Table of band gaps for crystals that contain nitrogen

9 crystals that contain nitrogen. Columns: band gaps. Values calculated with HSEsol, run in the unnamed plane-wave code. Before the runs, all structures had been relaxed with PBE. Mean atomic mass is not a calculated result. It follows from the formula.

```
crystal           mean atomic mass (u)  band gap (eV)
B2PN (P3m1)                         17          1.100
Si5GeN8 (Pm)                        23          5.345
Ti3Si3N8 (P-6)                      24          2.965
VN (rock salt)                      32          0.000
GaN (rock salt)                     42          1.509
TiMoN2 (P3m1)                       43          0.000
Ga4PN3 (P-43m)                      44          0.587
Hf2TiCrN4 (P2/m)                    64          0.000
TaN (rock salt)                     97          0.000
```

Crystals with a larger band gap mostly have a lower mean atomic mass. Exception: Ga4PN3 has the larger band gap (0.587 eV vs 0.000 eV for VN), but its mean atomic mass is higher (44 u vs 32 u). One more deviation concerns Ti3Si3N8 and B2PN. Of the two, Ti3Si3N8 has the larger band gap, 2.965 eV to 1.100 eV. Its mean atomic mass (24 u) is nevertheless higher than that of B2PN (17 u).